The calculations covered 7 crystals that contain titanium. They were done in SIESTA 5.4.2 with PW91. The table records the mean nearest-neighbour distance, minimum direct gap and formation energy for each.

| crystal | mean nearest-neighbour distance (Å) | minimum direct gap (eV) | formation energy (eV/atom) |
|---|---|---|---|
| Ti2N2O (Cmc2_1) | 1.859 | 2.1 | −2.054 |
| BaSrTi2O6 (P4/mmm) | 2.153 | 1.8 | −3.326 |
| YTi2CuO6 (Pmn2_1) | 1.930 | 1.0 | −2.849 |
| TiGe2O6 (C222) | 1.778 | 3.7 | −1.943 |
| Rb2Ti2Au2PN3 (Fmm2) | 2.175 | 0.9 | −0.570 |
| Sr2TiSnO6 (Pmm2) | 2.114 | 2.6 | −2.769 |
| Rb2Ti2Cu2PN3 (Fmm2) | 2.221 | 1.0 | −0.725 |

A larger minimum direct gap generally went with a smaller mean nearest-neighbour distance. This was a tendency, not a strict rule. An exception appeared with BaSrTi2O6. Its minimum direct gap of 1.8 eV exceeded the 1.0 eV of YTi2CuO6. Its mean nearest-neighbour distance of 2.153 Å was nonetheless larger than that of YTi2CuO6, which was 1.930 Å. The 3 crystals that contain nitrogen had a mean minimum direct gap of 1.3 eV. The others averaged 2.3 eV.